### Crystals with the wurtzite structure compared by bulk modulus, lattice parameter c and Poisson's ratio

For 8 crystals with the wurtzite structure, the bulk modulus, lattice parameter c and Poisson's ratio were calculated with SevenNet-0+D3(BJ) using SevenNet, and the results are collected below.

| crystal | bulk modulus (GPa) | c (Å) | Poisson's ratio |
|---|---|---|---|
| CdTe | 40 | 7.5597 | 0.4034 |
| CdSe | 51 | 7.0920 | 0.3953 |
| CdS | 59 | 6.7861 | 0.3960 |
| ZnSe | 64 | 6.5824 | 0.3430 |
| InN | 119 | 5.7573 | 0.3257 |
| ZnO | 140 | 5.2660 | 0.3794 |
| GaN | 187 | 5.2066 | 0.2979 |
| AlN | 199 | 4.9737 | 0.2825 |

If you rank the crystals by lattice parameter c, you get the ranking by bulk modulus turned upside down, with no exceptions. Averaged over the 3 crystals that contain nitrogen, the bulk modulus is 168 GPa. For the rest it is 71 GPa. In the series CdS 59 GPa, CdSe 51 GPa, CdTe 40 GPa, only one element changes, moving down its group, and the bulk modulus goes down at every step. Of all the crystals listed, AlN comes out with the highest bulk modulus (199 GPa), while CdTe has the lowest (40 GPa).